Crystals of four elements compared by effective electron mass, density and band gap

The table below lists the effective electron mass, density and band gap of 6 crystals of four elements, all calculated with r2SCAN in VASP.

```
crystal     structure  electron mass (mₑ)  density (g/cm³)  band gap (eV)
CsYHgS3          Cmcm               0.367            4.951           2.44
ScGa2In3N6       C2/m               0.156            7.425           1.49
AlGaCu2Se4     P222_1               0.124            5.157           0.96
AlCd2CuSe4        I-4               0.111            5.243           0.88
KNaTeO3            P3               1.381            3.710           3.86
Al3B2As3P2        R3m               0.275            3.544           0.78
```

The density ranges from 3.544 g/cm³ for Al3B2As3P2 to 7.425 g/cm³ for ScGa2In3N6. In most cases, the crystal with the larger effective electron mass has the lower density. CsYHgS3 and Al3B2As3P2 go against this. The effective electron mass is larger for CsYHgS3 (0.367 mₑ) than for Al3B2As3P2 (0.275 mₑ), whereas the density of CsYHgS3, 4.951 g/cm³, is higher than that of Al3B2As3P2, 3.544 g/cm³.

Calculations of this kind do not tell us whether all of these crystals can be made, and some of them exist only on paper.